**Crystals that contain phosphorus: band gaps**

The 13 crystals that contain phosphorus in the table are listed with their band gaps. These were obtained from calculations with HSE06@PBE in GPAW. The structures used here are those relaxed with r2SCAN. The mean atomic mass comes from the formula alone, not from the calculations.

```
crystal,structure,band gap (eV),mean atomic mass (u)
AlGa2AsP2,C222_1,2.14,50.55
Al6GaAs6P,Cm,2.07,50.87
Ca2PBr,P-6m2,2.07,47.76
Al2GaAs2P,P3m1,1.94,50.75
AlIn3P4,Pm,1.90,61.92
B3AsP2,I-4m2,1.82,28.22
GaBP2,R3m,1.19,35.62
Rb4CdAsP,R3m,1.15,80.03
Al3SbAsP,P3m1,1.12,51.43
AlIn5As2P4,P3m1,1.12,72.90
K4MgAsP,R3m,1.07,40.94
Si5Ge7P16,P1,0.92,40.87
Y2ZnP2Br2,R3m,0.89,66.42
```

For these crystals, the band gap gives no clear indication of the mean atomic mass. Mean band gap: 1.83 eV for the 4 crystals that contain gallium, 1.34 eV for the rest.